Table of density of states near the Fermi level and work function for films with (10-10) faces

The following table gives calculated density of states near the Fermi level and work function for 7 films with (10-10) faces. The calculations used LDA as implemented in SIESTA. Before these calculations, the structures had been relaxed using PBEsol.

| crystal | crystal structure | film | DOS within 0.2 eV of the Fermi level (states/eV per atom) | work function (eV) |
|---|---|---|---|---|
| MgPdO2(10-10) | R-3m | 5.3 Å | 0.9 | 5.366 |
| NiS(10-10) | NiAs type | 8.8 Å | 0.7 | 5.564 |
| NiTe(10-10) | NiAs type | 10.3 Å | 0.6 | 4.801 |
| Hf2HC(10-10) | R-3m | 5.7 Å | 0.6 | 3.739 |
| Co2NiSi6(10-10) | P-3m1 | 13.0 Å | 0.4 | 4.942 |
| Zr2HfN3(10-10) | P-3m1 | 11.1 Å | 0.4 | 3.564 |
| Nb2N3(10-10) | P-3m1 | 7.8 Å | 0.3 | 3.541 |

- The density of states near the Fermi level ranges from 0.3 states/eV per atom for Nb2N3(10-10) to 0.9 states/eV per atom for MgPdO2(10-10).
- The density of states near the Fermi level and the work function tend to rise together in this table.
- Take Hf2HC(10-10) and Co2NiSi6(10-10). The density of states near the Fermi level of Hf2HC(10-10) is higher, 0.6 states/eV per atom against 0.4 states/eV per atom, but its work function, 3.739 eV, is smaller than that of Co2NiSi6(10-10), 4.942 eV.